### Density and volume per atom for a set of elemental crystals

Below are the density and volume per atom of 8 elemental crystals. All values come from calculations with PBEsol+D4 in VASP.

| crystal | structure | density (g/cm³) | volume per atom (Å³) |
|---|---|---|---|
| Co | hcp | 9.6 | 10.16 |
| Ta | bcc | 17.2 | 17.51 |
| Zr | hcp | 6.8 | 22.28 |
| Br | Immm | 4.7 | 28.45 |
| Gd | bcc | 8.6 | 30.23 |
| Te | C2/m | 7.0 | 30.31 |
| I | Cmce | 5.7 | 36.92 |
| Cs | bcc | 2.1 | 107.33 |

The highest density belongs to Ta, at 17.2 g/cm³. The lowest density belongs to Cs, at 2.1 g/cm³. As a tendency, a larger volume per atom goes with a lower density. A few crystals may depart from it. Compare Gd with Zr: the volume per atom is larger for Gd (30.23 Å³) than for Zr (22.28 Å³), while the density of Gd (8.6 g/cm³) is higher than that of Zr (6.8 g/cm³). This is an exception to the tendency. With a mean atomic mass of 157.25 u, the atoms of Gd are heavier than those of Zr at 91.22 u. This is why Gd is the denser of the two even though each of its atoms has more room.